## Point defects in crystals that contain copper: calculated distance to the site's neighbours and change in volume per atom

The table contains 10 point defects in crystals that contain copper. For each crystal it shows the distance to the site's neighbours and change in volume per atom, calculated with PBEsol in the unnamed plane-wave code.

\begin{tabular}{lrrrr}
\hline
crystal & crystal structure & defect & mean distance to neighbours (Å) & change in volume (\%) \\
\hline
CuInS2 & P-4m2 & 10\% Zn & 2.33 & -1.5 \\
CaCu2O3 & Pmmn & 4.17\% H & 1.62 & -0.8 \\
AlCu & C2/m & Ga-doped, cell of 30 atoms & 2.72 & 0.0 \\
Na2LiCuSe2 & P-6m2 & As-doped, cell of 54 atoms & 2.34 & 0.4 \\
CaCuAs & P6\_3/mmc & Ge-doped, cell of 24 atoms & 2.36 & 0.7 \\
CuPd2Sn & P4/mmm & 12.5\% Pb & 2.81 & 0.7 \\
Cu2HgSiTe4 & I-42m & Cd-doped, cell of 32 atoms & 2.79 & 2.8 \\
Cu2ZnSnS4 & I-4 & 6.25\% I & 2.78 & 3.1 \\
Nb2Al5Cu2Rh5 & P4mm & 20\% Sn & 2.77 & 3.5 \\
InCu3O2 & R-3m & 16.7\% Pb & 2.76 & 4.6 \\
\hline
\end{tabular}

The change in volume per atom is largest for InCu3O2 with 16.7% Pb, at 4.6 %, and smallest for CuInS2 with 10% Zn, at -1.5 %. As a rule of thumb for this table, the larger the change in volume per atom, the larger the distance to the site's neighbours. Not every pair of crystals follows it. Compare InCu3O2 with 16.7% Pb and CuPd2Sn with 12.5% Pb. InCu3O2 with 16.7% Pb has the larger change in volume per atom, 4.6 % against 0.7 %. Its distance to the site's neighbours, however, is smaller: 2.76 Å against 2.81 Å. Nb2Al5Cu2Rh5 with 20% Sn and Cd-doped Cu2HgSiTe4 break the tendency too. The change in volume per atom of Nb2Al5Cu2Rh5 with 20% Sn is larger, at 3.5 % compared with 2.8 % for Cd-doped Cu2HgSiTe4, but its distance to the site's neighbours is smaller, at 2.77 Å compared with 2.79 Å.